This table collects 11 crystals that contain oxygen together with their volume per atom and formation energy. The values come from calculations with PBE+U, run in VASP 6.6.1.

```
crystal       structure  volume per atom (Å³)  formation energy (eV/atom)
MnAg3O3        P4_2/mnm                  14.5                       -0.79
Co2Bi3O7         Cmc2_1                  13.6                       -1.43
Cr9Cu3O16            C2                  10.9                       -2.02
MnNiPO5            C2/c                  11.2                       -2.20
V4FeCoO8          I-4m2                  11.3                       -2.25
LiV2BiO7           P2_1                  16.5                       -2.27
Sr4Cr6TeO16          C2                  17.6                       -2.27
Ca3CoIrO6          C2/c                  12.4                       -2.38
Sr6FeIr2O12        C2/m                  14.2                       -2.46
Ba3Sr3Cr5O15         P1                  14.7                       -2.67
Ba2YMn3O8        P4/mmm                  13.3                       -2.71
```

Knowing the volume per atom of a crystal here does not tell you much about its formation energy. We can split the table into two groups: 3 crystals that contain strontium, with a mean volume per atom of 15.5 Å³, and the rest, with a mean of 13.0 Å³.